Below are mean nearest-neighbour distance and Young's modulus for 10 crystals of space group P-6m2. All numbers come from r2SCAN+rVV10 calculations run in the unnamed code.

```
crystal	mean nearest-neighbour distance (Å)	Young's modulus (GPa)
RbPb2AsBr2	3.17	36.18
W3MoTe8	2.72	75.32
WMoTe4	2.72	74.03
WMoTe2S2	2.57	82.78
W3MoSe8	2.53	89.65
WMo3S8	2.40	98.73
Y2ScAlO6	2.01	207.88
BP	1.85	115.04
GaN	1.85	126.59
AlN	1.81	139.48
```

Between RbPb2AsBr2 (36.18 GPa) and Y2ScAlO6 (207.88 GPa) lies the whole spread of Young's modulus in this table. Broadly, where the mean nearest-neighbour distance is larger, the Young's modulus is lower. Y2ScAlO6 and BP go against this: Y2ScAlO6 has the larger mean nearest-neighbour distance (2.01 Å against 1.85 Å), yet its Young's modulus is higher, 207.88 GPa against 115.04 GPa. Mean Young's modulus: 84.10 GPa for the 5 crystals that contain molybdenum, 125.03 GPa for all others.